Crystals of space group I-4m2: heat capacity at 300 K, elastic constant C12, linear thermal expansion coefficient at 300 K and Debye temperature

The table below lists heat capacity at 300 K, elastic constant C12, linear thermal expansion coefficient at 300 K and Debye temperature for 11 crystals of space group I-4m2. All values are calculated, using PET-OMAD-S in UPET 0.3.1.

```
crystal	isobaric heat capacity at 300 K (J/(K·mol of atoms))	C12 (GPa)	linear thermal expansion at 300 K (×10⁻⁶/K)	elastic Debye temperature (K)
AlGa2As3	23	24	5.4	325
AlGa2N3	17	60	3.9	663
TiSi2C3	16	51	2.4	700
Mg2ZnTe3	24	21	6.1	191
Si5Sn	21	38	2.2	404
Ga3As2N	23	42	8.8	359
ScAl2N3	17	67	3.7	678
Mg2CdS3	22	36	5.0	278
Al2GaAs3	23	26	4.6	344
Zn2HgSe2S	24	33	5.5	228
NbNiRuSi2	22	193	8.4	429
```

Heat capacity at 300 K and Debye temperature tend to go opposite ways. Where the heat capacity at 300 K is higher, the Debye temperature is usually lower. It doesn't hold for every pair. Ga3As2N has a heat capacity at 300 K of 23 J/(K·mol of atoms) and Mg2CdS3 one of 22 J/(K·mol of atoms). Still, the Debye temperature of Ga3As2N (359 K) is higher than that of Mg2CdS3 (278 K). Group the crystals by whether they contain nitrogen. The 3 that do have a mean Debye temperature of 567 K. The others come to 362 K. Mg2ZnTe3 has the lowest Debye temperature here, 191 K. At the other end is TiSi2C3, with 700 K.